Calculated values of mean nearest-neighbour distance and density are given for 17 crystals that contain lead. The calculations used PET-MAD-S 1.6 in UPET.

```
crystal               mean nearest-neighbour distance (Å)  density (g/cm³)
Pb5Te3Se2 (R-3m)                                    3.190              8.0
Pb2SeS (P4/mmm)                                     3.042              7.7
Ba2Zr3PbO9 (P4/mmm)                                 2.261              6.8
Cs2GePbBr6 (P4/mmm)                                 3.068              4.5
GePb2 (fluorite)                                    3.104              8.8
SnPbSe2 (P4/mmm)                                    3.056              7.0
Si2Sn3Pb3 (P3m1)                                    2.701              6.4
Cd4PbS5 (I4/mmm)                                    2.689              6.3
Li2PbO3 (C2/c)                                      2.147              7.0
Ta2SnPbS4 (P-6m2)                                   2.576              7.8
SnPbAs2 (P-6m2)                                     2.818              6.5
Ba2ZrPbO6 (Fm-3m)                                   2.276              7.2
HgPbTe2 (R-3m)                                      3.135              8.7
Hg4Pb2Te3S3 (P3m1)                                  2.754              6.9
HgPb5Te3S3 (P3m1)                                   2.851              6.1
Cs2Pb2IBr2Cl3 (Pmm2)                                3.105              4.4
PbSeO3 (P2_1/m)                                     1.865              7.0
```

In this table the mean nearest-neighbour distance and the density show no clear relation. Pb2SeS (3.042 Å) and Cs2GePbBr6 (3.068 Å) differ little in mean nearest-neighbour distance. Their density, however, is 7.7 g/cm³ and 4.5 g/cm³ respectively. Of all the entries, GePb2 has the highest density, at 8.8 g/cm³. The lowest density, 4.4 g/cm³, is found for Cs2Pb2IBr2Cl3.